# Crystals of space group Pmmm: calculated Debye temperature, minimum optical phonon frequency and volume per atom

The following data cover 8 crystals of space group Pmmm. For each crystal they give the Debye temperature, minimum optical phonon frequency and volume per atom, calculated with PET-OMat-S in UPET 0.3.1.

\begin{tabular}{lrrr}
\hline
crystal & elastic Debye temperature (K) & min. optical phonon at Γ (cm⁻¹) & volume per atom (Å³) \\
\hline
ErZrC4 & 377.44 & -228.57 & 10.4 \\
Fe2CoPd & 336.79 & 134.54 & 12.8 \\
KHf2FeO6 & 407.67 & 56.33 & 14.5 \\
FePd3 & 308.65 & 90.40 & 14.7 \\
AlCuIr & 321.92 & 83.49 & 16.5 \\
Hf2TiNbSi4 & 323.47 & -30.96 & 16.6 \\
HfTaSi2 & 323.05 & -72.44 & 16.7 \\
CsGeI2Cl & 141.05 & -179.80 & 39.3 \\
\hline
\end{tabular}

In most cases, a higher Debye temperature goes with a smaller volume per atom. A counterexample is found in Hf2TiNbSi4 and FePd3. With 323.47 K against 308.65 K, Hf2TiNbSi4 has the higher Debye temperature. With 16.6 Å³ against 14.7 Å³, its volume per atom is still larger than that of FePd3. CsGeI2Cl shows the largest volume per atom in the table, with 39.3 Å³. ErZrC4 lies at the other end, with 10.4 Å³. The table lists imaginary phonon frequencies as negative numbers. Any such value indicates that the structure is not stable as it stands.